Below are 13 copper-doped crystals. For each, the table gives substitution energy, density of states near the Fermi level, change in volume per atom and distance to the site's neighbours as calculated with r2SCAN+rVV10 in the unnamed plane-wave code.

```
crystal	crystal structure	defect	substitution energy (eV)	DOS within 0.4 eV of the Fermi level (states/eV per atom)	change in volume (%)	mean distance to neighbours (Å)
SrNi2Ge	P6_3/mmc	Cu-doped, cell of 32 atoms	0.2	0.6	0.404	2.4497
TiAg	P4/nmm	Cu-doped, cell of 32 atoms	0.2	0.5	-0.947	2.8523
ZrAg5	P4/mmm	Cu-doped, cell of 24 atoms	0.2	0.5	-1.139	2.8998
TiCo2	cubic Laves	Cu-doped, cell of 24 atoms	0.4	1.3	0.673	2.3478
Ru	fcc	Cu-doped, cell of 27 atoms	0.4	1.0	-0.349	2.6933
AlNi	R-3m	Cu-doped, +1.6% biaxial strain in the (0001) plane, cell of 32 atoms	0.5	0.4	0.501	2.6472
Cr3Rh	Pm-3n	Cu-doped, cell of 32 atoms	0.5	1.3	-0.791	2.4973
ZrNi2Si2	I4/mmm	Cu-doped, cell of 25 atoms	0.7	0.5	0.446	2.2972
ThNi2B2C	I4/mmm	Cu-doped, cell of 30 atoms	0.7	0.5	0.602	2.1593
Al4Ni3Rh	P4/mmm	Cu-doped, cell of 32 atoms	0.8	0.4	0.534	2.4920
Al4RhRu3	Im-3m	Cu-doped, cell of 32 atoms	1.3	0.6	-0.176	2.6067
SnO	P4/nmm	Cu-doped, cell of 32 atoms	1.8	0.1	-0.260	1.9376
Nb3Pt	Pm-3n	Cu-doped, cell of 32 atoms	1.9	1.0	-0.438	2.8422
```

Change in volume per atom and distance to the site's neighbours tend to move in opposite directions. Where the change in volume per atom is larger, the distance to the site's neighbours is mostly smaller. Compare Cu-doped Al4Ni3Rh with Cu-doped SnO. Cu-doped Al4Ni3Rh has the larger change in volume per atom (0.534 % against -0.260 %), but its distance to the site's neighbours is larger (2.4920 Å against 1.9376 Å).

Neutral defects only. Atoms added or removed come from or go to the pure elements.